The table gives change in volume per atom, distance to the site's neighbours and substitution energy for 11 indium-doped crystals that contain nitrogen, calculated with PET-OMat-S in UPET.

<table>
<tr><th>crystal</th><th>crystal structure</th><th>defect</th><th>change in volume (%)</th><th>mean distance to neighbours (Å)</th><th>substitution energy (eV)</th></tr>
<tr><td>WMoN2</td><td>P3m1</td><td>In-doped, cell of 32 atoms</td><td>1.3</td><td>2.2889</td><td>3.827</td></tr>
<tr><td>NaSnN</td><td>P6_3mc</td><td>In-doped, cell of 24 atoms</td><td>0.1</td><td>2.2746</td><td>0.629</td></tr>
<tr><td>Zn3Si2GeN6</td><td>P31m</td><td>In-doped, cell of 36 atoms</td><td>2.7</td><td>2.1653</td><td>2.561</td></tr>
<tr><td>Mg2SiSnN4</td><td>I-4</td><td>In-doped, +3% biaxial strain in the (001) plane, cell of 32 atoms</td><td>3.8</td><td>2.1372</td><td>4.832</td></tr>
<tr><td>Si3Ge2SnN8</td><td>C2</td><td>In-doped, cell of 28 atoms</td><td>4.8</td><td>2.1013</td><td>4.217</td></tr>
<tr><td>Al4GaN5</td><td>R3m</td><td>In-doped, cell of 40 atoms</td><td>1.8</td><td>2.0970</td><td>1.868</td></tr>
<tr><td>Si3N4</td><td>I-43d</td><td>In-doped, cell of 28 atoms</td><td>5.0</td><td>2.0842</td><td>4.361</td></tr>
<tr><td>BeSiN2</td><td>Pna2_1</td><td>In-doped, cell of 32 atoms</td><td>4.5</td><td>2.0803</td><td>5.745</td></tr>
<tr><td>Ge3N4</td><td>P31c</td><td>In-doped, cell of 28 atoms</td><td>3.1</td><td>2.0739</td><td>2.320</td></tr>
<tr><td>HgSiN2</td><td>R3m</td><td>In-doped, cell of 28 atoms</td><td>3.4</td><td>2.0601</td><td>1.272</td></tr>
<tr><td>Si3Ge3N8</td><td>Cc</td><td>In-doped, cell of 28 atoms</td><td>3.3</td><td>2.0566</td><td>2.600</td></tr>
</table>

In-doped Si3N4 has the largest change in volume per atom in the table, 5.0 %. The smallest belongs to In-doped NaSnN, with 0.1 %. Where the change in volume per atom is larger, the substitution energy is mostly higher too. The tendency fails for In-doped HgSiN2 and In-doped WMoN2: change in volume per atom 3.4 % against 1.3 %, substitution energy 1.272 eV against 3.827 eV. The crystal with the larger change in volume per atom, In-doped HgSiN2, has the lower substitution energy.

The defects carry no charge, and their energies assume exchange of atoms with the pure elements.